Here we look at 9 crystals that contain lithium. Their effective electron mass and band gap were calculated with PBEsol, using Quantum ESPRESSO 7.5, and are collected in the table. The mean atomic mass is taken from the formula, not computed in the calculations.

| crystal | structure | electron mass (mₑ) | band gap (eV) | mean atomic mass (u) |
|---|---|---|---|---|
| LiHf2BiO6 | I-42m | 0.46 | 2.288 | 67 |
| Li6SeC | R-3m | 0.43 | 0.310 | 17 |
| LiInSn2O6 | Pmm2 | 0.22 | 0.904 | 46 |
| Li3Sb | P6_3/mmc | 0.28 | 0.403 | 36 |
| LiInCd2Se4 | I-42m | 0.12 | 1.090 | 83 |
| NaLi2F3 | Immm | 0.71 | 7.391 | 16 |
| Li8Te3S | Pm-3m | 0.34 | 2.241 | 39 |
| SrLi4Se2Br2 | P4/mmm | 0.65 | 2.572 | 48 |
| Li3AgF4 | Im-3m | 0.53 | 1.778 | 26 |

Crystals with a larger effective electron mass mostly have a larger band gap as well. A case that runs against it is Li6SeC, whose effective electron mass of 0.43 mₑ exceeds the 0.12 mₑ of LiInCd2Se4, while its band gap of 0.310 eV is smaller than the value for LiInCd2Se4, 1.090 eV. Of the crystals in the table, NaLi2F3 has the largest band gap, 7.391 eV, and Li6SeC the smallest, 0.310 eV. Keep in mind that PBEsol tends to give band gaps smaller than those measured.